## Crystals of space group Pm that contain nitrogen: minimum direct gaps

Calculated data: minimum direct gaps of 7 crystals of space group Pm that contain nitrogen. Method: r2SCAN. Program: VASP 6.6.1. Structures were relaxed with PBEsol before these calculations. Mean atomic mass does not depend on the calculations. The formula fixes it.

| crystal | mean atomic mass (u) | minimum direct gap (eV) |
|---|---|---|
| Si5PbN8 | 32.8 | 2.07 |
| ScAl2InN4 | 33.7 | 2.50 |
| HfSi4GeN8 | 34.0 | 3.38 |
| ZrSiGeN4 | 35.4 | 2.52 |
| YGa2BN4 | 36.9 | 2.15 |
| HfSiGeN4 | 47.9 | 2.63 |
| HfGe2N4 | 54.3 | 1.98 |

Sorting by minimum direct gap does not put the mean atomic mass in any clear order. The largest minimum direct gap is that of HfSi4GeN8, at 3.38 eV. The smallest minimum direct gap is that of HfGe2N4, at 1.98 eV.